Results for crystals of space group Cmmm: mean nearest-neighbour distance and density

The table lists the mean nearest-neighbour distance and density of 9 crystals of space group Cmmm, calculated with MACE-MPA-0 in MACE 0.3.16.

```
crystal     mean nearest-neighbour distance (Å)  density (g/cm³)
Ti8BiO7                                    2.09             5.74
TaNbAl2O8                                  1.96             5.92
Sn                                         3.08             6.75
Al6CoNiRu4                                 2.54             7.24
Fe5Co                                      2.47             7.94
TaNF                                       2.06             9.22
ZrHf3C4                                    2.33            11.00
ThReB4                                     2.03            11.44
AgIr3                                      2.73            19.09
```

No clear relation between the density and the mean nearest-neighbour distance was found in this table. Of the crystals in the table, Sn had the largest mean nearest-neighbour distance (3.08 Å) and TaNbAl2O8 the smallest mean nearest-neighbour distance (1.96 Å).